**Maximum atomic spin moment and maximum gap near the Fermi level of point defects in crystals that contain nitrogen**

For 7 point defects in crystals that contain nitrogen, maximum atomic spin moment and maximum gap near the Fermi level were calculated with PBE+D3(BJ), using Quantum ESPRESSO. The table gives the results. Structures come from an earlier relaxation with PBEsol.

\begin{tabular}{lrrrr}
\hline
crystal & crystal structure & defect & max. spin moment of an atom (μB) & max. gap near the Fermi level (eV) \\
\hline
Si3Ge3N8 & R3 & N vacancy (next to 2 Ge and 1 Si), cell of 27 atoms & 0.070 & 0.94 \\
Ge3N4 & I-43d & F interstitial, cell of 29 atoms & 0.093 & 1.70 \\
Si3N4 & P31c & Sb-doped, cell of 28 atoms & 0.136 & 1.59 \\
Si2N2O & Cmc2\_1 & Sb-doped, cell of 30 atoms & 0.183 & 2.27 \\
MgGeN2 & R-3m & far pair of C dopants, cell of 28 atoms & 0.264 & 1.93 \\
Al5GaN6 & P31m & N interstitial, cell of 37 atoms & 0.293 & 1.69 \\
Si2GeN4 & Pm & Ge vacancy (site 1 of 2), cell of 27 atoms & 0.662 & 2.78 \\
\hline
\end{tabular}

Mostly, the maximum atomic spin moment is larger in crystals whose maximum gap near the Fermi level is larger. Sb-doped Si2N2O and the N interstitial in Al5GaN6 go against this. Sb-doped Si2N2O has the larger maximum gap near the Fermi level (2.27 eV against 1.69 eV), yet its maximum atomic spin moment is smaller: 0.183 μB against 0.293 μB. Of all entries, the Ge vacancy in Si2GeN4 shows the largest maximum gap near the Fermi level (2.78 eV) and the N vacancy in Si3Ge3N8 the smallest (0.94 eV).